# Computed work function, mean nearest-neighbour distance and density of states near the Fermi level for a set of films that contain scandium

The table holds work function, mean nearest-neighbour distance and density of states near the Fermi level for 6 films that contain scandium. The values come from PW91 calculations run in SIESTA.

```json
[
  {"crystal": "Lu2Mg3Sc(11-20)", "crystal structure": "–", "film": "10 Å, Sc at the surface", "work function (eV)": 2.6, "mean nearest-neighbour distance (Å)": 3.18, "DOS within 0.2 eV of the Fermi level (states/eV per atom)": 1.577},
  {"crystal": "ScAg2(001)", "crystal structure": "–", "film": "14 Å, Ag at the surface", "work function (eV)": 4.2, "mean nearest-neighbour distance (Å)": 2.94, "DOS within 0.2 eV of the Fermi level (states/eV per atom)": 0.731},
  {"crystal": "Sc3Zn2Ag4(001)", "crystal structure": "–", "film": "14 Å, Zn at the surface", "work function (eV)": 3.9, "mean nearest-neighbour distance (Å)": 2.92, "DOS within 0.2 eV of the Fermi level (states/eV per atom)": 0.751},
  {"crystal": "ScAg(110)", "crystal structure": "CsCl type", "film": "9.7 Å", "work function (eV)": 3.1, "mean nearest-neighbour distance (Å)": 2.89, "DOS within 0.2 eV of the Fermi level (states/eV per atom)": 1.083},
  {"crystal": "Sc3Ag4Au2(001)", "crystal structure": "–", "film": "14 Å, Au at the surface", "work function (eV)": 4.6, "mean nearest-neighbour distance (Å)": 2.87, "DOS within 0.2 eV of the Fermi level (states/eV per atom)": 0.726},
  {"crystal": "Sc3Cu2Ag4(001)", "crystal structure": "–", "film": "14 Å, Cu at the surface", "work function (eV)": 4.4, "mean nearest-neighbour distance (Å)": 2.82, "DOS within 0.2 eV of the Fermi level (states/eV per atom)": 0.789}
]
```

Work function and density of states near the Fermi level tend to move in opposite directions in this table. Sc3Cu2Ag4(001) goes against this: its work function is larger than that of ScAg2(001) (4.4 eV against 4.2 eV), yet its density of states near the Fermi level is higher (0.789 states/eV per atom against 0.731 states/eV per atom). Of all entries, Lu2Mg3Sc(11-20) has the highest density of states near the Fermi level, at 1.577 states/eV per atom, and Sc3Ag4Au2(001) the lowest, at 0.726 states/eV per atom.